This table holds the mean nearest-neighbour distance, formation energy and density of 10 crystals of space group P2/m. The numbers come from PBE+D3(BJ) calculations run in VASP 6.6.1. The column with mean atomic mass is not a result of the calculations. It follows directly from the formula.

<table>
<tr><th>crystal</th><th>mean nearest-neighbour distance (Å)</th><th>formation energy (eV/atom)</th><th>density (g/cm³)</th><th>mean atomic mass (u)</th></tr>
<tr><td>HfSn3Te8</td><td>2.936</td><td>-0.274</td><td>7.11</td><td>129.6</td></tr>
<tr><td>Sb4Te3Se3</td><td>2.900</td><td>-0.193</td><td>6.37</td><td>110.7</td></tr>
<tr><td>HfSn3S8</td><td>2.565</td><td>-0.790</td><td>4.89</td><td>65.9</td></tr>
<tr><td>InAg2Sn</td><td>2.947</td><td>0.018</td><td>8.95</td><td>112.3</td></tr>
<tr><td>HfSn3Se8</td><td>2.705</td><td>-0.579</td><td>6.35</td><td>97.2</td></tr>
<tr><td>Pt3SnSe6S2</td><td>2.487</td><td>-0.393</td><td>8.27</td><td>103.5</td></tr>
<tr><td>SbAsTeSe2</td><td>2.758</td><td>-0.110</td><td>6.17</td><td>96.4</td></tr>
<tr><td>TaPt3Se8</td><td>2.536</td><td>-0.401</td><td>9.17</td><td>116.5</td></tr>
<tr><td>GeSnSe4</td><td>2.624</td><td>-0.242</td><td>5.90</td><td>84.5</td></tr>
<tr><td>Bi4Sb4Te5Se7</td><td>2.953</td><td>-0.274</td><td>7.12</td><td>125.7</td></tr>
</table>

As a rule, a higher density comes with a higher mean atomic mass. There may be exceptions. Not all crystals follow it. InAg2Sn has a higher density than HfSn3Te8, 8.95 g/cm³ versus 7.11 g/cm³. Its mean atomic mass, however, is lower: 112.3 u versus 129.6 u. Why is HfSn3Te8 less dense than InAg2Sn? Its atoms are heavier, but they take up more room: 30.3 Å³ against 20.8 Å³. Density is mean atomic mass divided by volume per atom. So the larger volume explains it. Take the 3 crystals that contain hafnium. On average, their density is 6.12 g/cm³. The other crystals average 7.42 g/cm³.